### Crystals of space group P-3m1: shortest interatomic distance, volume per atom and density

The table lists the shortest interatomic distance, volume per atom and density of 9 crystals of space group P-3m1. All values were calculated with PBEsol in the unnamed plane-wave code.

| crystal | shortest distance (Å) | volume per atom (Å³) | density (g/cm³) |
|---|---|---|---|
| Ge2Sb2Te5 | 2.948 | 28.9 | 6.54 |
| La2S3 | 2.778 | 25.6 | 4.86 |
| BaSi2 | 2.409 | 24.4 | 4.38 |
| Rh3Si2 | 2.375 | 13.7 | 8.87 |
| La2O3 | 2.349 | 16.0 | 6.78 |
| Fe2Si | 2.344 | 10.4 | 7.44 |
| Gd2O3 | 2.227 | 13.8 | 8.69 |
| Tl2GeF6 | 1.822 | 15.9 | 6.90 |
| MgAl2H8 | 1.614 | 12.2 | 1.06 |

Ge2Sb2Te5 has the largest shortest interatomic distance of the table, 2.948 Å. MgAl2H8 has the smallest, 1.614 Å. The shortest interatomic distance and the volume per atom tend to rise together. This holds for most, though not necessarily all, entries. An exception appears with Rh3Si2 and Tl2GeF6. With 2.375 Å, Rh3Si2 has the larger shortest interatomic distance, while Tl2GeF6 has 1.822 Å. The volume per atom of Rh3Si2, 13.7 Å³, is smaller than the 15.9 Å³ of Tl2GeF6. BaSi2 and Rh3Si2 have nearly the same shortest interatomic distance, 2.409 Å and 2.375 Å. Their volumes per atom differ clearly, 24.4 Å³ against 13.7 Å³.